The following table summarizes calculated band gaps for 6 crystals of space group Fddd. The calculations employed AM05 as implemented in SIESTA 5.4.2. The crystal structures entering these calculations had been optimized with PBEsol. Values of the mean atomic mass follow from the formula of each crystal and are not calculation results.

\begin{tabular}{lrr}
\hline
crystal & band gap (eV) & mean atomic mass (u) \\
\hline
K3Ca2SbO6 & 2.9 & 34.6 \\
TiSi2 & 0.0 & 34.7 \\
Na2Pd3Se4 & 0.4 & 75.7 \\
K2Pd3Se4 & 0.8 & 79.3 \\
Rb2Pd3Se4 & 0.9 & 89.6 \\
Cs2Pd3Se4 & 1.1 & 100.1 \\
\hline
\end{tabular}

Among the crystals considered, K3Ca2SbO6 has the largest band gap (2.9 eV), while TiSi2 has the smallest (0.0 eV). For the crystals listed, the mean atomic mass shows no evident dependence on the band gap.